For 16 crystals that contain bromine I computed the band gaps with HSE06. The calculations were carried out in Quantum ESPRESSO 7.5, and the table summarizes the results. The crystal structures were relaxed beforehand with PBEsol. Unlike the other columns, the mean atomic mass is not a result of the calculations but is fixed by the formula. Calculations of this kind do not show whether all of these crystals can be made, and some of them exist only on paper.

| crystal | structure | band gap (eV) | mean atomic mass (u) |
|---|---|---|---|
| LiBr | wurtzite | 6.038 | 43.4 |
| LiBr | rock salt | 6.346 | 43.4 |
| Na4Br3Cl | Pm-3m | 5.507 | 45.9 |
| K2BrCl | P4/mmm | 5.900 | 48.4 |
| Sr2H2BrCl | P4mm | 4.973 | 48.8 |
| KBr | rock salt | 5.548 | 59.5 |
| K2PdBr3Cl | Amm2 | 2.551 | 65.7 |
| K2PdBr4 | P4/mmm | 2.499 | 72.0 |
| RbBr | rock salt | 5.494 | 82.7 |
| Cs2PdBr3Cl | Amm2 | 2.847 | 92.5 |
| Cs2BrCl | P4/mmm | 5.904 | 95.3 |
| CsRbSI3Br3 | R3m | 1.594 | 96.8 |
| Cs2SI3Br3 | R3m | 1.677 | 102.0 |
| CsHgBr3 | cubic perovskite | 0.000 | 114.6 |
| CsHgBr3 | P6_3mc | 2.562 | 114.6 |
| BaIBr | half-Heusler | 5.229 | 114.7 |

At 6.346 eV, the band gap of LiBr (rock salt) is the largest in the table. The smallest band gap, 0.000 eV, belongs to CsHgBr3 (cubic perovskite). The band gap and the mean atomic mass broadly run against each other in this table. A larger band gap usually comes with a lower mean atomic mass. I find a departure from this tendency in Cs2BrCl and Sr2H2BrCl. The band gap is 5.904 eV for Cs2BrCl and 4.973 eV for Sr2H2BrCl, so it is larger for Cs2BrCl, yet the mean atomic mass of Cs2BrCl, 95.3 u, is higher than the 48.8 u of Sr2H2BrCl. Of the crystals in the table, 6 contain caesium. Their band gap averages 2.431 eV, against 5.008 eV for all others. I find a clear difference in mean atomic mass between Na4Br3Cl and RbBr, 45.9 u against 82.7 u, even though their band gaps are close at 5.507 eV and 5.494 eV.